The table lists lattice parameter a, formation energy and elastic constant C11 for 8 crystals with the cubic Laves structure. I calculated all values with PBE in VASP.

| crystal | a (Å) | formation energy (eV/atom) | C11 (GPa) |
|---|---|---|---|
| KPb2 | 9.615 | -0.1630 | 29 |
| V2W | 6.987 | -0.0469 | 370 |
| InPt2 | 7.634 | -0.2034 | 167 |
| MgW2 | 7.600 | 0.5280 | 227 |
| LaAl2 | 8.145 | -0.5053 | 139 |
| LuAl2 | 7.758 | -0.4858 | 180 |
| CaIr2 | 7.582 | -0.4516 | 230 |
| HfAl2 | 7.469 | -0.4421 | 255 |

The lattice parameter a and the elastic constant C11 tend to move in opposite directions here. Compare LuAl2 and InPt2. The lattice parameter a of LuAl2 is larger (7.758 Å against 7.634 Å), but its elastic constant C11, 180 GPa, is higher than that of InPt2, 167 GPa. V2W has the highest elastic constant C11 in the table, 370 GPa. KPb2 has the lowest, 29 GPa.